For 13 chlorine-doped crystals, the maximum gap near the Fermi level and change in volume per atom given below were calculated with r2SCAN using GPAW 26.7.0.

```
crystal      crystal structure                      defect  max. gap near the Fermi level (eV)  change in volume (%)
Rb2SiF6                  Fm-3m  Cl-doped, cell of 36 atoms                               6.831                   3.2
BaBrF                   P4/nmm  Cl-doped, cell of 24 atoms                               5.482                  -0.9
Cs2Al2As2O7               Imm2  Cl-doped, cell of 26 atoms                               3.708                   5.7
Li2Se             antifluorite  Cl-doped, cell of 48 atoms                               3.312                   0.0
CsH                  CsCl type  Cl-doped, cell of 32 atoms                               3.227                   2.7
ScAl2InO6                P-3m1  Cl-doped, cell of 40 atoms                               3.196                   4.2
Ba3HfTi2O9                Pmm2  Cl-doped, cell of 30 atoms                               2.712                   6.3
K2S               antifluorite  Cl-doped, cell of 24 atoms                               2.465                   2.9
SiC                   wurtzite  Cl-doped, cell of 36 atoms                               1.992                   3.7
Zn3Se2S                   P3m1  Cl-doped, cell of 24 atoms                               1.760                   3.0
Cd2HgS3                  I-4m2  Cl-doped, cell of 30 atoms                               0.879                   2.0
ZnCdO2                     R3m  Cl-doped, cell of 28 atoms                               0.374                   3.7
Pb3TeS2                  P-3m1  Cl-doped, cell of 24 atoms                               0.234                  -0.8
```

- Across the table, change in volume per atom does not follow maximum gap near the Fermi level in any evident way.
- The maximum gap near the Fermi level averages 1.335 eV among the 4 crystals that contain sulfur and 3.426 eV among the rest.
- Of the crystals listed, Cl-doped Rb2SiF6 has the largest maximum gap near the Fermi level (6.831 eV) and Cl-doped Pb3TeS2 the smallest maximum gap near the Fermi level (0.234 eV).